How point defects in crystals that contain arsenic compare: gap between filled and empty levels and defect formation energy

We calculated the gap between filled and empty levels and defect formation energy of 10 point defects in crystals that contain arsenic. The method was r2SCAN, and the program was VASP 6.6.1. The results fill the table below.

| crystal | crystal structure | defect | gap between filled and empty levels (eV) | defect formation energy (eV) |
|---|---|---|---|---|
| Ga2In3As5 | R3m | In vacancy (site 2 of 3), cell of 29 atoms | 0.0 | 3.445 |
| ZnSnAsP | Cc | O interstitial, cell of 33 atoms | 0.8 | −1.506 |
| Al4Sb2AsP | Pm | As-on-P antisite, cell of 32 atoms | 0.9 | 0.023 |
| Ga3AsP2 | Cm | Li interstitial, cell of 37 atoms | 0.0 | 0.638 |
| AlGaAsP | Pmm2 | As vacancy, cell of 31 atoms | 0.0 | 3.970 |
| Al6SbAs5 | P3m1 | As-on-Al antisite (site 4 of 6), cell of 48 atoms | 0.2 | 2.556 |
| Al2Ga4As3P3 | P1 | Ga-on-Al antisite (next to 1 As and 3 P), cell of 36 atoms | 1.7 | 0.425 |
| GaIn4As5 | R3m | As vacancy (site 5 of 5), cell of 29 atoms | 0.0 | 2.663 |
| Ga4In3As2P5 | Cm | As-on-Ga antisite (site 2 of 4), cell of 28 atoms | 0.4 | 2.508 |
| AlGa2InAs4 | P-4m2 | In vacancy, cell of 63 atoms | 0.0 | 3.370 |

- As a rule, the gap between filled and empty levels goes down as the defect formation energy goes up. It is a tendency, not a law.
- The tendency does not hold for the As-on-Al antisite in Al6SbAs5 and the Li interstitial in Ga3AsP2. With 2.556 eV against 0.638 eV, the As-on-Al antisite in Al6SbAs5 has the higher defect formation energy, but with 0.2 eV against 0.0 eV, its gap between filled and empty levels is larger.
- Split the table in two. The 6 crystals that contain phosphorus average 0.6 eV in gap between filled and empty levels, the rest 0.1 eV.

Each defect is neutral. Its energy is given for atoms exchanged with the pure elements.